### Films with (111) faces that contain indium: work function and mean nearest-neighbour distance

What follows is a table of 10 films with (111) faces that contain indium together with their work function and mean nearest-neighbour distance. The values are not measured but calculated, using PBEsol as implemented in VASP.

| crystal | crystal structure | film | work function (eV) | mean nearest-neighbour distance (Å) |
|---|---|---|---|---|
| LuIn3(111) | Cu3Au type | 7.8 Å | 4.0 | 3.1415 |
| InAg6Au(111) | – | 10 Å, Au at the surface | 4.8 | 2.8598 |
| In3W(111) | – | 9 Å, W at the surface | 4.4 | 2.8180 |
| In(111) | bcc | 4.3 Å | 4.1 | 3.2287 |
| In3Ag(111) | – | 9 Å, Ag at the surface | 4.1 | 2.9226 |
| InPt3(111) | Cu3Au type | 4.6 Å | 5.0 | 2.7389 |
| InAg3(111) | – | 10 Å, In at the surface | 4.5 | 2.8995 |
| Mg6Sc5In9(111) | – | 13 Å, Mg at the surface | 3.8 | 3.0567 |
| LaIn3(111) | – | 8 Å, In at the surface | 3.6 | 3.2036 |
| In4Au3Sn2(111) | – | 11 Å, Sn at the surface | 4.2 | 2.8329 |

The work function and the mean nearest-neighbour distance tend to run in opposite directions: where the work function is larger, the mean nearest-neighbour distance is mostly smaller. Compare In(111) and Mg6Sc5In9(111). Although the work function of In(111) is larger (4.1 eV against 3.8 eV), its mean nearest-neighbour distance (3.2287 Å) is larger than the 3.0567 Å of Mg6Sc5In9(111). The largest work function in the table belongs to InPt3(111) and the smallest to LaIn3(111), the two values being 5.0 eV and 3.6 eV.